# Results for crystals of space group R3m: mean nearest-neighbour distance, minimum optical phonon frequency, maximum zone-centre phonon frequency without LO shift and density

The table lists the mean nearest-neighbour distance, minimum optical phonon frequency, maximum zone-centre phonon frequency without LO shift and density of 12 crystals of space group R3m, calculated with PET-OMat-S in UPET.

```
crystal       mean nearest-neighbour distance (Å)  min. optical phonon at Γ (cm⁻¹)  max. phonon at Γ, no LO shift (cm⁻¹)  density (g/cm³)
Ga5AsN4                                      2.02                             57.8                                   645             5.83
SiGe2Sn                                      2.49                             52.3                                   365             4.70
Hg4SnTeSe4                                   2.91                            −61.4                                   144             8.69
Zn5Hg2Te6S                                   2.65                             15.6                                   288             6.00
TiCoNi3Si10                                  2.34                             65.7                                   390             4.51
Hg5Te2S3                                     2.64                             15.2                                   251             7.29
NbSi3Ge3C                                    2.13                             37.4                                   734             4.53
Al5Sb4P                                      2.60                             38.4                                   410             3.84
Si3Ge3PbC                                    2.20                             53.1                                   558             5.25
AgInTe2                                      2.81                             23.1                                   169             5.62
Al2In3Bi2As3                                 2.65                             22.9                                   329             5.57
Li4CuAuSb2                                   2.76                             38.1                                   357             6.51
```

At the two ends of the minimum optical phonon frequency range are TiCoNi3Si10, with 65.7 cm⁻¹, and Hg4SnTeSe4, with −61.4 cm⁻¹. The minimum optical phonon frequency and the maximum zone-centre phonon frequency without LO shift tend to rise together: where the minimum optical phonon frequency is higher, the maximum zone-centre phonon frequency without LO shift is usually higher. An exception appears with TiCoNi3Si10, whose minimum optical phonon frequency of 65.7 cm⁻¹ exceeds that of NbSi3Ge3C (37.4 cm⁻¹). Its maximum zone-centre phonon frequency without LO shift, 390 cm⁻¹, is nevertheless lower than that of NbSi3Ge3C, 734 cm⁻¹. In this table, a negative phonon frequency marks an imaginary mode, so the structure as given is not stable.